## Elemental crystals compared by elastic constant C11 and elastic constant C12

Each row is one of 7 elemental crystals. The columns give elastic constant C11 and elastic constant C12. Every value was calculated with PET-OMat-S, using UPET.

| crystal | C11 (GPa) | C12 (GPa) |
|---|---|---|
| Pt (fcc) | 277.17 | 237.16 |
| Rh (fcc) | 389.09 | 170.75 |
| Pd (fcc) | 178.43 | 149.55 |
| Pd (Fd-3m) | 210.66 | 121.07 |
| Pa (I4/mmm) | 117.98 | 106.51 |
| Al (P6_3/mmc) | 121.82 | 56.94 |
| Ca (I4/mmm) | 12.62 | 18.18 |

For elastic constant C11, Rh leads with 389.09 GPa. Ca comes last with 12.62 GPa. The elastic constant C12 and the elastic constant C11 tend to rise together. Crystals with a higher elastic constant C12 mostly have a higher elastic constant C11. Pt goes against this trend. Its elastic constant C12 is higher than that of Rh, 237.16 GPa against 170.75 GPa. Yet its elastic constant C11 is lower, 277.17 GPa against 389.09 GPa.